The table lists the mean nearest-neighbour distance, formation energy and lattice parameter c of 9 crystals of space group Cmm2 that contain oxygen, all calculated with PBE in SIESTA.

```
crystal     mean nearest-neighbour distance (Å)  formation energy (eV/atom)  c (Å)
Ba3ZrTi2O9                                 2.13                      −3.381  4.216
Nb2WMoO8                                   2.01                      −2.240  5.734
Nb2IrWO8                                   2.01                      −2.005  5.811
Nb2RuWO8                                   2.00                      −2.130  5.773
TiTa2NbO8                                  1.99                      −2.752  6.035
TiNbW2O8                                   1.97                      −2.340  5.806
TiNbMo2O8                                  1.97                      −2.339  5.816
TiNbV2O8                                   1.92                      −2.678  5.943
SiGeSn2O8                                  1.90                      −1.690  6.127
```

Crystals with a larger mean nearest-neighbour distance mostly have a smaller lattice parameter c. Compare Nb2IrWO8 with Nb2RuWO8: a larger mean nearest-neighbour distance for Nb2IrWO8 (2.01 Å against 2.00 Å) comes with a larger lattice parameter c (5.811 Å against 5.773 Å). The largest lattice parameter c belongs to SiGeSn2O8 (6.127 Å), the smallest lattice parameter c to Ba3ZrTi2O9 (4.216 Å).